# Table of maximum atomic spin moment and volume per atom for crystals that contain lithium

We calculated the maximum atomic spin moment and volume per atom of 16 crystals that contain lithium with PBE+U in VASP. The table collects the results.

| crystal | max. spin moment of an atom (μB) | volume per atom (Å³) |
|---|---|---|
| Li2LaV2O7 (I4/mmm) | 0.58 | 10.9 |
| Li4CoRuO6 (C2) | 1.90 | 8.7 |
| Li2Ti7V2O19 (C2/m) | 1.03 | 11.9 |
| LiFe3F7 (C2/c) | 3.79 | 12.5 |
| CaLiCoF6 (Cc) | 3.28 | 12.6 |
| Li3Cr2TlF12 (P-3) | 2.91 | 12.1 |
| RbLiNiO2 (Cccm) | 1.74 | 14.2 |
| LiNbCoO4 (P4_322) | 2.69 | 11.5 |
| LiVCrO5 (Pmn2_1) | 2.02 | 12.5 |
| Li2VMnO5 (P4/nmm) | 4.04 | 11.6 |
| Li14MnFeO9 (P1) | 4.46 | 9.6 |
| Li3GdBr6 (C2/c) | 6.86 | 27.8 |
| Li2NiAs2O7 (Imma) | 1.78 | 14.3 |
| LiNiOF (P4/nmm) | 1.80 | 9.0 |
| LiNiBO3 (Cc) | 1.80 | 9.6 |
| NaLiNi2O4 (Imma) | 1.68 | 9.4 |

Across the table, the maximum atomic spin moment gives no clear indication of the volume per atom.